### Calculated bulk modulus and shear modulus of crystals of four elements

I ran PET-OMat-S calculations in UPET 0.3.1 for 11 crystals of four elements. The table gives the resulting bulk modulus and shear modulus for each of them.

```
crystal	bulk modulus (GPa)	shear modulus (GPa)
CoNi7Si3Ge (Pm)	189.5	66.4
Y2AlSi2Sn (C2/m)	74.5	42.0
FeCoNi3Pt3 (Pmm2)	143.3	94.5
BaFeHgAs2 (I-4m2)	47.1	16.7
Al6SbAs4P (Cm)	65.4	38.2
Ga2FeNi5N2 (I4/mmm)	192.9	62.7
NiAuSnBi (P3m1)	84.6	27.4
ZnCu3Se3S (Pm)	67.5	13.5
Mn2FeCoNi12 (I4/mmm)	173.2	91.9
Cs2Ge2I3Br3 (Pmmm)	20.4	10.6
In2Co3Pd3Sb2 (Pmm2)	108.5	30.8
```

- Of all entries, Ga2FeNi5N2 has the highest bulk modulus, at 192.9 GPa, and Cs2Ge2I3Br3 the lowest, at 20.4 GPa.
- A higher bulk modulus tends to come with a higher shear modulus here, although the pattern is not strict.
- There are exceptions, such as Ga2FeNi5N2 and FeCoNi3Pt3: Ga2FeNi5N2 has the higher bulk modulus (192.9 GPa against 143.3 GPa), yet its shear modulus is lower (62.7 GPa against 94.5 GPa).
- NiAuSnBi and Al6SbAs4P likewise go against the trend. I get 84.6 GPa and 65.4 GPa for the bulk modulus of NiAuSnBi and Al6SbAs4P, so NiAuSnBi has the higher bulk modulus. Its shear modulus, however, is lower: 27.4 GPa for NiAuSnBi and 38.2 GPa for Al6SbAs4P.
- I split the table into the 5 crystals that contain nickel and the remaining ones. Their mean bulk moduli are 156.7 GPa and 63.9 GPa.